VASP 6.6.1 calculations at the PBEsol level were carried out for 10 crystals of the CsCl type that contain silver, and the resulting lattice parameter a, density of states near the Fermi level and maximum zone-centre phonon frequency without LO shift are tabulated below.

```
crystal  a (Å)  DOS within 0.2 eV of the Fermi level (states/eV per atom)  max. phonon at Γ, no LO shift (cm⁻¹)
CoAg      3.01                                                        1.1                                   227
CuAg      3.04                                                        0.3                                   200
LiAg      3.11                                                        0.3                                   340
ZnAg      3.12                                                        0.2                                   160
MnAg      3.16                                                        0.7                                   193
AgW       3.18                                                        1.2                                   160
AlAg      3.18                                                        0.5                                   188
MgAg      3.28                                                        0.3                                   210
CdAg      3.31                                                        0.2                                   139
YAg       3.58                                                        0.7                                   124
```

- The maximum zone-centre phonon frequency without LO shift is mostly lower where the lattice parameter a is larger.
- An exception is formed by MgAg and ZnAg: the lattice parameter a of MgAg (3.28 Å) is larger than that of ZnAg (3.12 Å), yet its maximum zone-centre phonon frequency without LO shift (210 cm⁻¹) is higher than that of ZnAg (160 cm⁻¹).
- Of all entries, the maximum zone-centre phonon frequency without LO shift is highest for LiAg (340 cm⁻¹) and lowest for YAg (124 cm⁻¹).
- The lattice parameter a of LiAg (3.11 Å) is nearly the same as that of ZnAg (3.12 Å), but the maximum zone-centre phonon frequency without LO shift differs clearly: 340 cm⁻¹ against 160 cm⁻¹.